### Mercury-doped crystals that contain antimony: computed maximum gap near the Fermi level and distance to the site's neighbours

We calculated the maximum gap near the Fermi level and distance to the site's neighbours of 7 mercury-doped crystals that contain antimony. The method was r2SCAN, and the program was VASP 6.6.1. The results are in the table.

```
crystal      crystal structure                      defect  max. gap near the Fermi level (eV)  mean distance to neighbours (Å)
AlGaIn2Sb4                  Cm  Hg-doped, cell of 32 atoms                                 0.4                             2.79
Al3GaSb3As                 R3m  Hg-doped, cell of 32 atoms                                 0.6                             2.74
Al6SbAs5                  P3m1  Hg-doped, cell of 48 atoms                                 1.1                             2.62
AlGa3SbAs3                Amm2  Hg-doped, cell of 32 atoms                                 0.5                             2.64
Al2GaSb3                  P3m1  Hg-doped, cell of 24 atoms                                 0.5                             2.77
Al3Ga2InSb6               P3m1  Hg-doped, cell of 36 atoms                                 0.2                             2.78
GaSb               zinc blende  Hg-doped, cell of 32 atoms                                 0.3                             2.75
```

A larger maximum gap near the Fermi level generally went with a smaller distance to the site's neighbours. This was a tendency, not a strict rule. An exception appeared with Hg-doped AlGaIn2Sb4. Its maximum gap near the Fermi level of 0.4 eV exceeded the 0.2 eV of Hg-doped Al3Ga2InSb6. Its distance to the site's neighbours of 2.79 Å was nonetheless larger than that of Hg-doped Al3Ga2InSb6, which was 2.78 Å. Of all the crystals, Hg-doped AlGaIn2Sb4 reached the largest distance to the site's neighbours: 2.79 Å. Hg-doped Al6SbAs5 had the smallest distance to the site's neighbours: 2.62 Å. Among the crystals that contain arsenic, 3 in all, the distance to the site's neighbours averaged 2.67 Å. The remaining crystals averaged 2.77 Å.